We calculated the ionisation energy, mean nearest-neighbour distance and surface energy of 8 films that contain germanium. The method was PBEsol, and the program was GPAW. The results fill the table below.

\begin{tabular}{lrrrrr}
\hline
crystal & crystal structure & film & ionisation energy (eV) & mean nearest-neighbour distance (Å) & surface energy (J/m²) \\
\hline
Si3Ge2C(100) & Imm2 & 9.0 Å & 4.88 & 2.05 & 1.087 \\
ZnGeN2(010) & P2\_1/c & 15.9 Å & 5.88 & 1.88 & 1.457 \\
SiGeAs2O(010) & Cc & 12.7 Å & 5.21 & 1.99 & 0.398 \\
GeSnN2(010) & Ima2 & 7.7 Å & 4.74 & 1.91 & 1.171 \\
LiGaGe(11-20) & P6\_3mc & 4.2 Å & 3.68 & 2.54 & 0.764 \\
SiGe5C6(10-10) & P31m & 4.8 Å & 4.84 & 1.69 & 1.238 \\
Ge4TeSeS2(010) & Cm & 4.0 Å & 4.93 & 2.50 & 0.252 \\
MgGeAs2(110) & I-42d & 6.3 Å & 5.12 & 2.45 & 0.663 \\
\hline
\end{tabular}

The mean nearest-neighbour distance and the ionisation energy vary here without a clear connection. ZnGeN2(010) has the highest ionisation energy in the table, at 5.88 eV. LiGaGe(11-20) has the lowest, at 3.68 eV.